## Electron affinity, surface energy, mean nearest-neighbour distance and minimum direct gap computed for films with (11-20) faces

The table below gives the electron affinity, surface energy, mean nearest-neighbour distance and minimum direct gap of 9 films with (11-20) faces. All values come from PBEsol+D3 calculations carried out in SIESTA 5.4.2.

```
crystal          crystal structure   film  electron affinity (eV)  surface energy (J/m²)  mean nearest-neighbour distance (Å)  minimum direct gap (eV)
CdTe(11-20)               wurtzite  6.9 Å                     3.3                    0.4                                2.770                     2.09
GaInSb2(11-20)                P3m1  6.8 Å                     4.3                    0.6                                2.699                     0.96
Zn3Te2Se(11-20)               P3m1  4.3 Å                     2.9                    0.5                                2.503                     2.67
CdS(11-20)                wurtzite  4.1 Å                     3.5                    0.6                                2.455                     2.60
MgZnSe2(11-20)                 R3m  6.1 Å                     3.3                    0.7                                2.452                     2.46
CdO(11-20)                wurtzite  5.4 Å                     4.9                    1.2                                2.141                     0.95
InN(11-20)                wurtzite  9.0 Å                     4.9                    1.6                                2.131                     0.56
LaAuO2(11-20)                 R-3m  3.9 Å                     1.4                    1.0                                2.050                     3.15
MgGeN2(11-20)                 P3m1  9.6 Å                     3.9                    1.5                                1.869                     0.74
```

As a rule, though not without exception, the crystals with the larger electron affinity show the smaller minimum direct gap. One exception concerns CdS(11-20) and CdTe(11-20): CdS(11-20) has the larger electron affinity, 3.5 eV compared with 3.3 eV, but its minimum direct gap, 2.60 eV, is larger than the 2.09 eV of CdTe(11-20).